All values in the table were calculated with PBEsol using VASP. They cover the minimum optical phonon frequency, refractive index and Young's modulus of 11 crystals that contain silicon.

| crystal | min. optical phonon at Γ (cm⁻¹) | long-wavelength refractive index | Young's modulus (GPa) |
|---|---|---|---|
| Tl2SiF6 (Fm-3m) | 43.78 | 1.637 | 17 |
| SiGeO4 (C222_1) | 61.65 | 1.606 | 55 |
| ZrSi5N8 (R-3m) | 95.76 | 2.557 | 444 |
| ZnSiCS (P3m1) | 119.42 | 2.796 | 212 |
| Si3SnO8 (Immm) | 120.33 | 1.932 | 375 |
| YScSi2O7 (C2) | 126.45 | 1.860 | 168 |
| Si2GeSnO8 (Immm) | 132.35 | 1.999 | 354 |
| Hf2SiGeO8 (I-4) | 139.40 | 2.123 | 273 |
| SiBPN4 (R3) | 192.03 | 1.949 | 231 |
| Si3GeO8 (Cmmm) | 200.38 | 1.916 | 461 |
| Si3GeO8 (Immm) | 201.19 | 1.913 | 455 |

Where the Young's modulus is higher, the minimum optical phonon frequency is usually higher too. ZrSi5N8 and SiBPN4 do not follow this: ZrSi5N8 has the higher Young's modulus (444 GPa against 231 GPa), but its minimum optical phonon frequency is lower (95.76 cm⁻¹ against 192.03 cm⁻¹). The Young's modulus ranges from 17 GPa for Tl2SiF6 to 461 GPa for Si3GeO8 (Cmmm).